Below are electron affinity, minimum direct gap and ionisation energy of 8 films that contain germanium, all computed with HSE06@PBE in GPAW 26.7.0. Before these calculations, each structure was relaxed with r2SCAN.

\begin{tabular}{lrrrrr}
\hline
crystal & crystal structure & film & electron affinity (eV) & minimum direct gap (eV) & ionisation energy (eV) \\
\hline
GeSnO4(010) & Cmmm & 10.0 Å & 5.9 & 2.62 & 8.461 \\
Mg2Ge(111) & antifluorite & 11.0 Å & 2.6 & 1.35 & 3.510 \\
SiGe2(100) & Imma & 4.0 Å, H-capped & 2.5 & 2.86 & 5.326 \\
SiGeO4(001) & P2\_1 & 7.0 Å & 4.5 & 4.90 & 9.423 \\
GeSe2O6(010) & P2\_1/c & 7.0 Å & 3.6 & 5.02 & 8.603 \\
GeSnN2(010) & Ima2 & 7.7 Å & 3.0 & 2.53 & 4.920 \\
MgGeO3(001) & Pnma & 9.9 Å & 4.5 & 3.60 & 8.121 \\
Li2GePbS4(100) & I-42m & 6.5 Å & 4.1 & 2.83 & 6.888 \\
\hline
\end{tabular}

The highest ionisation energy belongs to SiGeO4(001) (9.423 eV), the lowest to Mg2Ge(111) (3.510 eV). The minimum direct gap is mostly larger where the ionisation energy is higher. Against this tendency, the ionisation energy of GeSnO4(010) exceeds that of SiGe2(100) (8.461 eV against 5.326 eV), while its minimum direct gap is smaller: 2.62 eV against 2.86 eV. Mean ionisation energy: 8.652 eV for the 4 crystals that contain oxygen, 5.161 eV for the rest.